The table below gives the volume per atom, density and formation energy for 6 crystals of space group P-62c. All values were obtained from PBE calculations carried out in the unnamed code.

```
crystal,volume per atom (Å³),density (g/cm³),formation energy (eV/atom)
Ti3Co3SiGe2,13.5,6.739,-0.654
Be3PbO4,10.6,5.833,-2.231
BaBe3O4,11.0,4.306,-2.710
BaSrH3Se6N,23.8,4.162,-0.463
SrBe3O4,10.4,3.566,-2.750
CaBe3O4,10.0,2.725,-2.725
```

Values of the volume per atom span the interval between 10.0 Å³, found for CaBe3O4, and 23.8 Å³, found for BaSrH3Se6N. In general, the formation energy increases with the volume per atom, so that a larger volume per atom mostly goes along with a higher formation energy. For BaBe3O4 and Be3PbO4 the trend is reversed: BaBe3O4 has the larger volume per atom of the two (11.0 Å³ against 10.6 Å³), while its formation energy is lower (-2.710 eV/atom against -2.231 eV/atom).